The table below lists the elastic constant C33, density and Debye temperature of 6 crystals that contain tin, which we calculate with PBEsol in VASP 6.6.1.

| crystal | structure | C33 (GPa) | density (g/cm³) | elastic Debye temperature (K) |
|---|---|---|---|---|
| Si7Sn | R3m | 170.6 | 3.03 | 466.8 |
| Si5Sn | P3m1 | 167.6 | 3.23 | 444.7 |
| SiSn | P-6m2 | 138.4 | 4.54 | 314.1 |
| GeSn2S3 | P-3m1 | 97.0 | 5.09 | 323.1 |
| LiAgSnN2 | P-4m2 | 122.6 | 6.31 | 353.9 |
| SnPb2SeS2 | P-3m1 | 83.0 | 7.23 | 236.5 |

Crystals with a higher elastic constant C33 mostly have a lower density. The tendency does not hold for LiAgSnN2 and GeSn2S3. With 122.6 GPa against 97.0 GPa, LiAgSnN2 has the higher elastic constant C33, yet its density (6.31 g/cm³) is higher than that of GeSn2S3 (5.09 g/cm³). A mean density of 3.60 g/cm³ holds for the 3 crystals that contain silicon, against 6.21 g/cm³ for the remaining ones.